# Computed density, bulk modulus and Young's modulus of crystals of space group C2

We computed density, bulk modulus and Young's modulus with PET-OMat-S in UPET for 14 crystals of space group C2, and the table gives the results.

```
crystal         density (g/cm³)  bulk modulus (GPa)  Young's modulus (GPa)
Sc2Al2GaInN6              5.418              190.37                  265.0
SiO2                      1.900               53.71                   58.6
K2Hg3Ge2Se8               5.071               14.44                   14.7
ZrHf3Si6Ge2               7.747              123.72                  205.5
Ba4Si7Ge                  4.327               45.97                   69.3
Ga4Co6GeSn3               8.435              120.61                  125.2
TiTaSi3Ge                 7.167              152.43                  261.4
Fe6NiPtB8                 8.368              246.91                  308.1
Ta4AsP3                  11.336              203.17                  279.1
Ga2Cu2Se3S                5.128               63.34                   76.0
AlIn3Ag4Se8               5.313               45.48                   39.4
HfCoNiSi2                 8.704              178.56                  207.4
Al3InCu2Au2Te8            5.967               46.93                   49.2
Hf3GeO8                   3.653               81.82                   44.6
```

As a rule, crystals with a higher density here also have a higher Young's modulus, though not every pair follows it. The tendency does not hold for Ga4Co6GeSn3 and Sc2Al2GaInN6. The density is 8.435 g/cm³ for Ga4Co6GeSn3 and 5.418 g/cm³ for Sc2Al2GaInN6, while the Young's modulus is 125.2 GPa and 265.0 GPa respectively, so the Young's modulus of Ga4Co6GeSn3 is lower.